## A survey of density and volume per atom in crystals of space group P2_1/m

For 14 crystals of space group P2_1/m, the density and volume per atom were calculated with PBEsol, using VASP. The results are collected in the table that follows. Unlike the other columns, the mean atomic mass was not calculated but derived from each formula.

```
crystal  mean atomic mass (u)  density (g/cm³)  volume per atom (Å³)
Sb                      121.8             7.02                  28.8
Bi                      209.0            10.39                  33.4
WS2                      82.7             6.99                  19.6
Al                       27.0             2.69                  16.7
TiS3                     36.0             3.30                  18.1
TiO2                     26.6             3.91                  11.3
MoTe2                   117.0             7.87                  24.7
K                        39.1             0.88                  73.8
HfTe3                   140.3             8.35                  27.9
SrO                      51.8             4.31                  20.0
Ga                       69.7             6.43                  18.0
NaScSe2                  56.5             4.16                  22.6
TiNi                     53.3             6.68                  13.2
LiH                       4.0             0.72                   9.1
```

A larger volume per atom usually goes along with a higher mean atomic mass, although the pattern is not strict. One departure from the rule concerns K and WS2. Although K has the larger volume per atom (73.8 Å³, compared with 19.6 Å³), its mean atomic mass of 39.1 u is lower than the 82.7 u of WS2.